**Table of gap between filled and empty levels and defect formation energy, point defects in crystals that contain nitrogen**

The table below lists gap between filled and empty levels and defect formation energy for 9 point defects in crystals that contain nitrogen. All values were calculated with PBEsol in Quantum ESPRESSO.

| crystal | crystal structure | defect | gap between filled and empty levels (eV) | defect formation energy (eV) |
|---|---|---|---|---|
| ScAlGa2N4 | P-42m | Al-on-Ga antisite, cell of 32 atoms | 2.61 | −1.694 |
| Sc2GaIn2N5 | R3m | Ga-on-In antisite (site 1 of 2), cell of 30 atoms | 1.62 | −0.411 |
| YSc2InN4 | I-4m2 | Y-on-Sc antisite (site 1 of 2), cell of 32 atoms | 0.69 | 0.473 |
| Al3GaB2N6 | Cm | Ga-on-Al antisite (site 1 of 3), cell of 36 atoms | 3.89 | 1.757 |
| InAlN2 | P3m1 | N vacancy (next to 1 Al and 3 In), cell of 35 atoms | 0.00 | 1.956 |
| Ca2ZnN2 | I4/mmm | Ca interstitial, cell of 26 atoms | 0.38 | 2.381 |
| AlGa2PN2 | Cm | P-on-Al antisite (3-fold site), cell of 24 atoms | 0.00 | 2.847 |
| B3PN2 | Cm | N vacancy (site 3 of 4), cell of 35 atoms | 0.00 | 2.983 |
| GaAlN2 | P3m1 | N vacancy (next to 3 Al and 1 Ga), cell of 35 atoms | 0.00 | 5.465 |

Grouped by whether they contain gallium: mean gap between filled and empty levels is 1.62 eV for the 5 that do and 0.27 eV for those that do not. Crystals with a larger gap between filled and empty levels mostly have a lower defect formation energy. The trend fails for the Ga-on-Al antisite in Al3GaB2N6 and the Ga-on-In antisite in Sc2GaIn2N5. Of the two, the Ga-on-Al antisite in Al3GaB2N6 has the larger gap between filled and empty levels, at 3.89 eV against 1.62 eV. Yet its defect formation energy of 1.757 eV is higher than the −0.411 eV of the Ga-on-In antisite in Sc2GaIn2N5. All defects are neutral. Energies refer to exchange of atoms with the pure elements.